Calculations with PBE, performed in the unnamed plane-wave code, provide the density and volume per atom of the 11 crystals of space group P-3m1 gathered in the following table. Note that the mean atomic mass is determined by the composition, not by the calculations.

| crystal | mean atomic mass (u) | density (g/cm³) | volume per atom (Å³) |
|---|---|---|---|
| Ni2Cu3 | 61.60 | 8.92 | 11.5 |
| ScS4 | 34.64 | 2.44 | 23.6 |
| Sn3I2 | 121.99 | 4.24 | 47.8 |
| Mg2O5 | 18.37 | 2.87 | 10.6 |
| Ti2H3 | 19.75 | 4.07 | 8.1 |
| Mg3O2 | 20.98 | 2.90 | 12.0 |
| Si2Bi2Te | 120.35 | 6.58 | 30.3 |
| NaTaO | 73.31 | 8.09 | 15.0 |
| NaAl5O2 | 23.74 | 2.96 | 13.3 |
| W5C | 155.20 | 17.61 | 14.6 |
| Ga2SnTe2 | 102.67 | 5.09 | 33.5 |

In most cases, a crystal with a higher mean atomic mass than another also has a larger volume per atom. An example of an exception is provided by W5C and Ga2SnTe2. The mean atomic mass is higher for W5C (155.20 u) than for Ga2SnTe2 (102.67 u), but the volume per atom is smaller for W5C, at 14.6 Å³ against 33.5 Å³. The comparison of Ni2Cu3 with NaAl5O2 gives a further case of this kind. With a mean atomic mass of 61.60 u, Ni2Cu3 lies above NaAl5O2 at 23.74 u, and still its volume per atom (11.5 Å³) is smaller than that of NaAl5O2 (13.3 Å³). The mean volume per atom is 12.7 Å³ among the 4 crystals that contain oxygen and 24.2 Å³ among the remaining ones. At one end of the range stands Sn3I2, with a volume per atom of 47.8 Å³, and at the other Ti2H3, with 8.1 Å³. Although the mean atomic mass of Sn3I2 (121.99 u) is close to that of Si2Bi2Te (120.35 u), the volume per atom is quite different: 47.8 Å³ for Sn3I2 against 30.3 Å³ for Si2Bi2Te.